# Comparing birefringence and density in crystals that contain calcium

The table below collects the birefringence and density for 11 crystals that contain calcium, computed with r2SCAN in the unnamed code.

```
crystal         structure  birefringence, extraordinary less ordinary index  density (g/cm³)
BaCaScTaO6          F-43m                                            0.0000             6.18
CaMgSn2O6              R3                                           -0.0998             5.40
Ca2ScTaO6           Fm-3m                                            0.0000             5.21
CaHfF6              Fm-3m                                            0.0000             3.59
Cs4Ca4SbAs2P         I4mm                                           -0.0839             3.59
SrCa2As2            P-3m1                                            0.0795             3.45
CaSe             P6_3/mmc                                            0.1603             3.10
CaMgAlAgS4            I-4                                           -0.0851             2.86
CaSe          zinc blende                                            0.0000             2.80
CaCO3                R-3c                                           -0.1708             2.71
CaSO4               F-43m                                            0.0000             1.48
```

If we look down the birefringence column, CaSe (P6_3/mmc) has the highest birefringence, 0.1603, while CaCO3 has the lowest birefringence, -0.1708. As for density and birefringence, I can't see a clear link between them in these numbers. Whether all of these crystals can be made is not something these calculations show, and some are known only on paper.